### Lattice parameter a and density of crystals of space group P3m1 that contain arsenic

The table gives calculated values of the lattice parameter a and density for 7 crystals of space group P3m1 that contain arsenic. The calculations were done in GPAW with PBEsol. The mean atomic mass does not come from the calculations, since it is fixed by the chemical formula.

```
crystal	mean atomic mass (u)	a (Å)	density (g/cm³)
Al3Ga2InAs6	65.40	4.0544	4.567
Al3Ga3SbAs5	65.54	4.0748	4.552
CaInAs	76.61	4.1450	4.774
Ga2BiAs	105.84	4.2317	6.477
SrInAs	92.45	4.2831	5.279
GaIn3Sb2As2	100.94	4.3671	5.623
BaInAs	109.02	4.4534	5.700
```

The lattice parameter a and the mean atomic mass seem to follow each other: in most cases, a crystal with a larger lattice parameter a also has a higher mean atomic mass. SrInAs departs from this tendency: its lattice parameter a is larger than that of Ga2BiAs (4.2831 Å against 4.2317 Å), yet its mean atomic mass is lower (92.45 u against 105.84 u). For CaInAs 4.1450 Å, SrInAs 4.2831 Å, BaInAs 4.4534 Å, where only one element is replaced by the next one down its group, the lattice parameter a goes up with each step.